## The surface energy and mean nearest-neighbour distance of films that contain nickel

Below are 10 films that contain nickel with their surface energy and mean nearest-neighbour distance. Every value comes from a PET-OMat-S calculation in UPET 0.3.1.

```
crystal          crystal structure    film  surface energy (J/m²)  mean nearest-neighbour distance (Å)
MnNi4(110)                  I4/mmm   3.4 Å                    2.2                               2.4079
FeNiSi2(001)                  P2_1   8.9 Å                    2.4                               2.2890
Al3Ni(010)                    C2/m   4.2 Å                    1.2                               2.6020
Co3Ni2Ru(11-20)               P3m1   5.1 Å                    2.5                               2.4009
InNiAg(100)                   I4mm   6.3 Å                    0.9                               2.6027
Ni2PdSb4(001)                 C2/m  15.9 Å                    0.4                               2.6062
Al3Ni2Ru(100)                 Cmmm   6.1 Å                    1.8                               2.4917
AlNi2Sb(110)                  Pmm2   9.6 Å                    0.6                               2.4416
NiPtSi2(010)                Pmn2_1  16.2 Å                    1.6                               2.3488
NiPtSi(110)           half-Heusler   9.7 Å                    1.5                               2.3629
```

Crystals with a higher surface energy mostly have a smaller mean nearest-neighbour distance. The tendency does not hold for MnNi4(110) and NiPtSi2(010). The surface energy of MnNi4(110) is higher (2.2 J/m² against 1.6 J/m²), but its mean nearest-neighbour distance is larger (2.4079 Å against 2.3488 Å). Of all entries, Ni2PdSb4(001) shows the largest mean nearest-neighbour distance and FeNiSi2(001) the smallest mean nearest-neighbour distance.